# Mean nearest-neighbour distance and surface energy for a set of films that contain selenium

Here we look at 12 films that contain selenium. Their mean nearest-neighbour distance and surface energy were calculated in UPET with PET-MAD-S 1.6, and the table below shows the results.

```
crystal           crystal structure    film  mean nearest-neighbour distance (Å)  surface energy (J/m²)
RbLiSe(100)                  P4/nmm   6.8 Å                                2.808                  0.407
CaSe(110)                 rock salt   8.3 Å                                2.854                  0.875
MgZn3SeS3(010)                   Cm   3.9 Å                                2.283                  0.417
BaAg2SnSe4(010)                I222  11.6 Å                                2.647                  0.252
Nb5Se2S2(001)                  C2/m  20.8 Å                                2.545                  0.695
CdSe(10-10)                wurtzite  18.7 Å                                2.621                  0.326
Zn5Se4S(100)                  I-4m2   5.9 Å                                2.367                  0.490
BeCdHgSe3(11-20)               P3m1   4.1 Å                                2.372                  0.169
Pb4TeSe2S(001)                 C2/m  14.2 Å                                2.838                  0.369
ZnHgSe2(11-20)                  R3m   6.2 Å                                2.464                  0.308
GaInSe2(110)                 P4/mmm   5.7 Å                                2.680                  0.209
Ag2SnTe2Se(010)              Cmc2_1  13.4 Å                                2.673                  0.151
```

Of all the crystals here, CaSe(110) has the highest surface energy (0.875 J/m²), while Ag2SnTe2Se(010) has the lowest (0.151 J/m²). If you compare the mean nearest-neighbour distance with the surface energy, you will not find a consistent pattern in this table.